**Table of minimum optical phonon frequency, elastic constant C13 and shear modulus for crystals that contain boron**

Using UPET 0.3.1, I obtained the minimum optical phonon frequency, elastic constant C13 and shear modulus of 9 crystals that contain boron at the PET-OMAD-S level. These calculated values are listed in the table.

```
crystal,structure,min. optical phonon at Γ (cm⁻¹),C13 (GPa),shear modulus (GPa)
VB2,P6/mmm,460,139.2,234.10
TaWB2,R-3m,114,186.6,144.58
LaB2C2,P4/mbm,105,66.1,106.54
B5Sb2P3,R3m,70,56.1,95.36
B5Sb4As,R3m,60,47.0,71.54
Al2B6AsP7,P3m1,55,81.4,74.15
Al3Ga2BP6,P3m1,52,45.6,44.33
Ga3InB2P6,P3m1,42,46.4,49.01
LuBSe3,R-3c,26,42.6,21.77
```

The calculated minimum optical phonon frequency is lowest for LuBSe3, with 26 cm⁻¹, and highest for VB2, with 460 cm⁻¹. On the whole, the shear modulus rises with the minimum optical phonon frequency: where the minimum optical phonon frequency is higher, the shear modulus is mostly higher too. This does not hold for B5Sb4As and Al2B6AsP7. Although B5Sb4As has the higher minimum optical phonon frequency (60 cm⁻¹ against 55 cm⁻¹), its shear modulus (71.54 GPa) is lower than that of Al2B6AsP7 (74.15 GPa).